8 crystals of space group C2/c that contain oxygen are listed below with their density and lattice parameter b. All values were calculated with LDA in Quantum ESPRESSO.

\begin{tabular}{lrr}
\hline
crystal & density (g/cm³) & b (Å) \\
\hline
MgSiO3 & 3.2 & 8.619 \\
CaMgSi2O6 & 3.4 & 8.760 \\
Rb2Cr2O7 & 3.6 & 7.312 \\
Li2CuO2 & 3.8 & 8.981 \\
CaCdSi2O6 & 4.3 & 9.287 \\
NbAlO4 & 5.5 & 9.953 \\
YNbO4 & 5.8 & 10.771 \\
LaNbO4 & 6.2 & 11.269 \\
\hline
\end{tabular}

Of all entries, LaNbO4 shows the highest density (6.2 g/cm³) and MgSiO3 the lowest density (3.2 g/cm³). Where the lattice parameter b is larger, the density is usually higher too. One case against the trend: for MgSiO3 the lattice parameter b is 8.619 Å and the density is 3.2 g/cm³, for Rb2Cr2O7 the lattice parameter b is 7.312 Å and the density is 3.6 g/cm³. The larger lattice parameter b here comes with the lower density.